## Crystals that contain lanthanum, calculated band gap and effective hole mass

For 8 crystals that contain lanthanum, the band gap and effective hole mass were computed at the mBJ level in VASP 6.6.1 and are listed here. Before these calculations, all structures had already been relaxed with r2SCAN.

| crystal | band gap (eV) | hole mass (mₑ) |
|---|---|---|
| LaYTa2O8 (C2) | 5.122 | 2.35 |
| NaLaZrHfO6 (I-4) | 4.156 | 1.57 |
| LaAuO2 (P6_3/mmc) | 3.556 | 2.84 |
| LaTaPb2O6 (C2/m) | 3.121 | 1.02 |
| LaTlSe2 (R-3m) | 1.994 | 0.43 |
| La2Sc8AlInN12 (C2/m) | 1.579 | 0.62 |
| La2TiSnO6 (R-3) | 1.516 | 0.72 |
| La2H2C (I-4m2) | 0.998 | 0.78 |

- In most cases, the crystals with the larger band gap also showed the larger effective hole mass.
- An exception to this was found in LaTlSe2 compared with La2H2C: 1.994 eV against 0.998 eV for the band gap, which is larger for LaTlSe2, but 0.43 mₑ against 0.78 mₑ for the effective hole mass, which is smaller for LaTlSe2.
- The largest effective hole mass in the table was found for LaAuO2, at 2.84 mₑ. The smallest effective hole mass was that of LaTlSe2, at 0.43 mₑ.
- We split the table into the 5 crystals that contain oxygen and the rest. Their mean effective hole masses were 1.70 mₑ and 0.61 mₑ.